Crystals that contain arsenic: minimum direct gaps

The following table holds calculated values. It gives the minimum direct gaps for 7 crystals that contain arsenic. The calculations used B3LYP in PySCF 2.15.1. The geometries come from an earlier relaxation with PBE, a separate method. The formula of each crystal gives its mean atomic mass. No calculation is involved in that value.

<table>
<tr><th>crystal</th><th>structure</th><th>mean atomic mass (u)</th><th>minimum direct gap (eV)</th></tr>
<tr><td>In2AsP</td><td>P3m1</td><td>83.88</td><td>0.762</td></tr>
<tr><td>Ga3AsP2</td><td>P3m1</td><td>57.67</td><td>2.029</td></tr>
<tr><td>Ga2AsP</td><td>P3m1</td><td>61.34</td><td>1.717</td></tr>
<tr><td>BAs</td><td>wurtzite</td><td>42.87</td><td>3.502</td></tr>
<tr><td>AlIn2As2P</td><td>P3m1</td><td>72.91</td><td>1.276</td></tr>
<tr><td>GaAlAs2</td><td>P-4m2</td><td>61.64</td><td>2.061</td></tr>
<tr><td>Al2AsP</td><td>P3m1</td><td>39.96</td><td>3.220</td></tr>
</table>

Crystals with a higher mean atomic mass mostly have a smaller minimum direct gap. Compare BAs with Al2AsP. The mean atomic mass is higher for BAs (42.87 u against 39.96 u). The minimum direct gap is larger for BAs (3.502 eV against 3.220 eV). This runs against the tendency. Take Al2AsP 3.220 eV, Ga2AsP 1.717 eV, In2AsP 0.762 eV. These crystals differ in one element only, which moves down its group. The minimum direct gap falls every time.